Let me start with what is in the table: 13 crystals that contain nickel and their density, longitudinal speed of sound and Young's modulus, each value from a UPET 0.3.1 calculation with PET-OMAD-S.

| crystal | density (g/cm³) | longitudinal speed of sound (km/s) | Young's modulus (GPa) |
|---|---|---|---|
| Ni3O2 (R-3m) | 6.368 | 4.7 | 57.24 |
| NiGe2 (fluorite) | 7.446 | 4.5 | 85.19 |
| NiCu2Hg (P4/mmm) | 12.252 | 4.2 | 136.49 |
| NiAsSe (P2_13) | 7.295 | 5.1 | 143.30 |
| ZrInNi2 (Heusler) | 8.880 | 4.9 | 145.65 |
| AlNi (Pmmn) | 5.982 | 6.3 | 163.79 |
| NiCu3 (P-6m2) | 9.387 | 5.2 | 164.78 |
| InNi3N (Pm-3m) | 9.080 | 5.6 | 184.32 |
| Al4Ni3Os (Im-3m) | 8.040 | 6.0 | 221.49 |
| ZrNiSi (Pnma) | 6.753 | 6.5 | 237.28 |
| Al3NiRu2 (P-3m1) | 7.496 | 6.7 | 278.05 |
| Al2NiOs (P4/mmm) | 9.944 | 5.9 | 278.65 |
| NiB (Cmcm) | 7.349 | 7.6 | 294.29 |

On the whole, longitudinal speed of sound and Young's modulus go up together, in the sense that crystals whose longitudinal speed of sound is higher mostly have a higher Young's modulus. One exception is Ni3O2 against NiCu2Hg: Ni3O2 has the higher longitudinal speed of sound (4.7 km/s against 4.2 km/s), yet its Young's modulus is lower, 57.24 GPa against 136.49 GPa. Nothing in the table has a longitudinal speed of sound above that of NiB, 7.6 km/s, or below that of NiCu2Hg, 4.2 km/s. Split the table into the 4 crystals that contain aluminium and the others, and the mean longitudinal speed of sound is 6.2 km/s for the first group and 5.4 km/s for the second.